For 10 films that contain yttrium, the surface energy, ionisation energy, band gap and electron affinity given here were calculated with PBEsol, using VASP 6.6.1.

```json
[
  {"crystal": "YN(001)", "crystal structure": "rock salt", "film": "7.3 Å", "surface energy (J/m²)": 1.15, "ionisation energy (eV)": 3.219, "band gap (eV)": 0.22, "electron affinity (eV)": 3.0},
  {"crystal": "Y2H2C(11-20)", "crystal structure": "P-3m1", "film": "3.6 Å", "surface energy (J/m²)": 1.32, "ionisation energy (eV)": 2.640, "band gap (eV)": 0.83, "electron affinity (eV)": 1.8},
  {"crystal": "BaY2NiO5(100)", "crystal structure": "Immm", "film": "3.7 Å", "surface energy (J/m²)": 1.05, "ionisation energy (eV)": 3.579, "band gap (eV)": 0.98, "electron affinity (eV)": 2.6},
  {"crystal": "YSc2InN4(100)", "crystal structure": "I-4m2", "film": "11.5 Å", "surface energy (J/m²)": 1.06, "ionisation energy (eV)": 3.757, "band gap (eV)": 0.99, "electron affinity (eV)": 2.8},
  {"crystal": "YSc2In3N6(100)", "crystal structure": "C2/m", "film": "13.9 Å", "surface energy (J/m²)": 1.19, "ionisation energy (eV)": 4.397, "band gap (eV)": 1.39, "electron affinity (eV)": 3.0},
  {"crystal": "NaYS2(11-20)", "crystal structure": "R-3m", "film": "5.9 Å", "surface energy (J/m²)": 1.00, "ionisation energy (eV)": 4.534, "band gap (eV)": 1.63, "electron affinity (eV)": 2.9},
  {"crystal": "YCuSO(11-20)", "crystal structure": "R3m", "film": "7.6 Å", "surface energy (J/m²)": 1.00, "ionisation energy (eV)": 4.119, "band gap (eV)": 1.67, "electron affinity (eV)": 2.4},
  {"crystal": "LiYS2(11-20)", "crystal structure": "R-3m", "film": "3.9 Å", "surface energy (J/m²)": 0.78, "ionisation energy (eV)": 5.672, "band gap (eV)": 3.02, "electron affinity (eV)": 2.6},
  {"crystal": "LaYO3(010)", "crystal structure": "P2_1/m", "film": "3.8 Å", "surface energy (J/m²)": 1.01, "ionisation energy (eV)": 4.666, "band gap (eV)": 3.21, "electron affinity (eV)": 1.5},
  {"crystal": "YAlO3(11-20)", "crystal structure": "P3m1", "film": "5.0 Å", "surface energy (J/m²)": 0.44, "ionisation energy (eV)": 6.103, "band gap (eV)": 3.46, "electron affinity (eV)": 2.6}
]
```

As a rule, though with some exceptions, the crystals with the higher ionisation energies also have the larger band gaps. YN(001) goes against this trend. Its ionisation energy is higher than that of Y2H2C(11-20), 3.219 eV against 2.640 eV. Yet its band gap is smaller, 0.22 eV against 0.83 eV. The band gap is largest for YAlO3(11-20) and smallest for YN(001), with values of 3.46 eV and 0.22 eV.